Below you will find maximum gap near the Fermi level and distance to the site's neighbours of 8 sulfur-doped crystals that contain nitrogen. The numbers come from PBE calculations run in VASP.

```
crystal,crystal structure,defect,max. gap near the Fermi level (eV),mean distance to neighbours (Å)
Ge3N4,P31c,"S-doped, cell of 28 atoms",1.054,2.254
AlN,P6_3/mmc,"S-doped, cell of 32 atoms",1.899,2.294
AlGa2N3,P3m1,"S-doped, cell of 24 atoms",1.455,2.297
Ga5InN6,R3,"S-doped, cell of 24 atoms",1.013,2.393
Al2GaIn2N5,R3m,"S-doped, cell of 30 atoms",0.622,2.408
Sc3AlN4,I4/mmm,"S-doped, cell of 32 atoms",0.490,2.415
YScGaN3,P3m1,"S-doped, −3% biaxial strain in the (0001) plane, cell of 24 atoms",0.457,2.444
YSc4InN6,C2,"S-doped, cell of 36 atoms",0.799,2.509
```

- Sorting by distance to the site's neighbours mostly sorts by maximum gap near the Fermi level in reverse: crystals with a larger distance to the site's neighbours generally show a smaller maximum gap near the Fermi level.
- S-doped YSc4InN6 goes against this: its distance to the site's neighbours is larger than that of S-doped Sc3AlN4 (2.509 Å against 2.415 Å), yet its maximum gap near the Fermi level is larger (0.799 eV against 0.490 eV).
- For distance to the site's neighbours, the mean is 2.456 Å across the 3 crystals that contain scandium and 2.329 Å across the others.
- The largest distance to the site's neighbours in the table belongs to S-doped YSc4InN6, at 2.509 Å, and the smallest to S-doped Ge3N4, at 2.254 Å.